This table gives the volume per atom, formation energy and density of 9 crystals of space group Amm2 that contain silicon, as obtained from PBEsol calculations carried out in GPAW 26.7.0. No calculation is needed for the mean atomic mass, which follows from the formula.

\begin{tabular}{lrrrr}
\hline
crystal & volume per atom (Å³) & formation energy (eV/atom) & mean atomic mass (u) & density (g/cm³) \\
\hline
Li4SiSnP4 & 18.03 & -0.170 & 29.8 & 2.7 \\
Pd3Pt2RuSi3 & 14.14 & -0.646 & 99.4 & 11.7 \\
Li4SiSnSb4 & 23.45 & -0.061 & 66.2 & 4.7 \\
ZrHf2SiO8 & 10.65 & -3.128 & 50.4 & 7.8 \\
Si15Sn & 20.85 & 0.039 & 33.7 & 2.7 \\
Li4SiSnAs4 & 20.61 & -0.104 & 47.4 & 3.8 \\
Zr3Ru2MoSi3 & 15.79 & -0.920 & 72.9 & 7.7 \\
ZrMoSi3Ge & 15.07 & -0.428 & 57.3 & 6.3 \\
CoPt5Si2Ge & 14.18 & -0.517 & 129.2 & 15.1 \\
\hline
\end{tabular}

- Among the crystals in the table, Li4SiSnSb4 has the largest volume per atom (23.45 Å³) and ZrHf2SiO8 has the smallest volume per atom (10.65 Å³).
- In most cases, a larger volume per atom goes together with a higher formation energy.
- A comparison of Zr3Ru2MoSi3 with CoPt5Si2Ge runs against this tendency: Zr3Ru2MoSi3 has a larger volume per atom (15.79 Å³ against 14.18 Å³), and yet its formation energy, -0.920 eV/atom, is lower than the -0.517 eV/atom of CoPt5Si2Ge.
- The mean volume per atom is 20.73 Å³ for the 4 crystals that contain tin and 13.97 Å³ for all other entries.